Ionisation energy, minimum direct gap and electron affinity of films with (11-20) faces

This table holds the ionisation energy, minimum direct gap and electron affinity that I calculated for 12 films with (11-20) faces. The calculations were done with PBEsol in VASP. The geometries had been relaxed with PBE before I ran these calculations.

| crystal | crystal structure | film | ionisation energy (eV) | minimum direct gap (eV) | electron affinity (eV) |
|---|---|---|---|---|---|
| LaYO3(11-20) | P3m1 | 7.6 Å | 4.25 | 3.157 | 1.3 |
| Ga2AsP(11-20) | P3m1 | 5.9 Å | 5.48 | 1.351 | 4.6 |
| GeSn2Te2Se(11-20) | P3m1 | 8.7 Å | 4.77 | 0.775 | 4.1 |
| Al2PN(11-20) | R3m | 3.5 Å | 5.90 | 2.791 | 3.3 |
| Al2CS(11-20) | R3m | 6.9 Å | 4.89 | 1.115 | 3.8 |
| Cd2TeSe(11-20) | P3m1 | 6.8 Å | 5.66 | 1.638 | 4.0 |
| InSb(11-20) | wurtzite | 9.4 Å | 4.81 | 0.952 | 3.9 |
| BN(11-20) | wurtzite | 6.4 Å | 6.52 | 3.938 | 3.0 |
| SiGe(11-20) | wurtzite | 3.9 Å, H-capped | 5.51 | 3.120 | 2.6 |
| InN(11-20) | wurtzite | 10.7 Å | 5.39 | 0.409 | 5.1 |
| Li2NbBiO6(11-20) | R-3 | 10.5 Å | 7.15 | 0.875 | 6.4 |
| LiNbO3(11-20) | R3c | 10.4 Å | 6.71 | 3.106 | 3.6 |

The largest minimum direct gap in the table belongs to BN(11-20) (3.938 eV), the smallest to InN(11-20) (0.409 eV). The minimum direct gap and the electron affinity tend to move in opposite directions: a larger minimum direct gap usually comes with a smaller electron affinity. Ga2AsP(11-20) and InSb(11-20) are an exception. Ga2AsP(11-20) has the larger minimum direct gap (1.351 eV against 0.952 eV). Yet its electron affinity is larger, at 4.6 eV against 3.9 eV. The minimum direct gap hardly separates LaYO3(11-20) from LiNbO3(11-20) (3.157 eV against 3.106 eV). The electron affinity, however, does: 1.3 eV for LaYO3(11-20), 3.6 eV for LiNbO3(11-20).